For 13 crystals that contain aluminium, the band gaps were calculated with HSE06@PBE, using GPAW. The table collects the results. The geometries are those obtained by relaxing each crystal with PBEsol. The mean atomic mass in the table follows from the formula alone and needs no calculation.

| crystal | band gap (eV) | mean atomic mass (u) |
|---|---|---|
| Al2Ga3P5 (Imm2) | 2.273 | 41.8 |
| YAlAsP (R3m) | 2.106 | 55.4 |
| Al3InAs3P (Cm) | 2.045 | 56.4 |
| AlGa6InN8 (Cm) | 2.744 | 42.0 |
| AlIn2BN4 (I-4) | 2.497 | 40.4 |
| Al2GaIn2As5 (Cm) | 1.295 | 72.8 |
| AlInO3 (Imma) | 3.465 | 38.0 |
| MgAl2C2 (P-3m1) | 2.497 | 20.5 |
| LiAlGeO4 (I-4) | 5.917 | 24.4 |
| Al3In2Sb2As3 (Cm) | 1.292 | 77.9 |
| AlGa5As6 (Pm) | 1.419 | 68.8 |
| Al4Ga3InN8 (Pm) | 3.448 | 34.0 |
| TaAlO4 (Pbcn) | 5.289 | 45.3 |

The largest band gap belongs to LiAlGeO4 (5.917 eV), the smallest band gap to Al3In2Sb2As3 (1.292 eV). The band gap and the mean atomic mass tend to move in opposite directions: a larger band gap usually comes with a lower mean atomic mass. The tendency does not hold for TaAlO4 and MgAl2C2. The band gap of TaAlO4 is larger (5.289 eV against 2.497 eV), but its mean atomic mass is higher (45.3 u against 20.5 u). A mean band gap of 4.890 eV holds for the 3 crystals that contain oxygen, against 2.162 eV for the rest.